The table covers 9 crystals of three elements. For each one it lists the elastic constant C33, elastic constant C11 and band gap, as calculated in SIESTA with PBEsol.

| crystal | C33 (GPa) | C11 (GPa) | band gap (eV) |
|---|---|---|---|
| K2CaH4 (I4/mmm) | 41.62 | 46 | 3.206 |
| K2ZnH4 (I4/mmm) | 44.82 | 51 | 1.321 |
| Hg2TeS (P3m1) | 78.95 | 72 | 0.000 |
| Al2GaSb3 (I-4m2) | 81.38 | 99 | 0.742 |
| Hg4TeS3 (P3m1) | 81.74 | 74 | 0.000 |
| K2MgF4 (I4/mmm) | 104.32 | 110 | 6.603 |
| NaNbSe2 (P6_3/mmc) | 114.38 | 135 | 0.521 |
| Zn3Ni2Cu (P4/mmm) | 170.71 | 214 | 0.000 |
| CdWN2 (P6_3/mmc) | 291.74 | 474 | 0.000 |

- In most cases, going to a crystal with a higher elastic constant C11 also brings a higher elastic constant C33.
- A counterexample is Al2GaSb3, which has a higher elastic constant C11 than Hg4TeS3 (99 GPa against 74 GPa) and still an elastic constant C33 that is lower (81.38 GPa against 81.74 GPa).
- The elastic constant C11 runs from 46 GPa for K2CaH4 up to 474 GPa for CdWN2.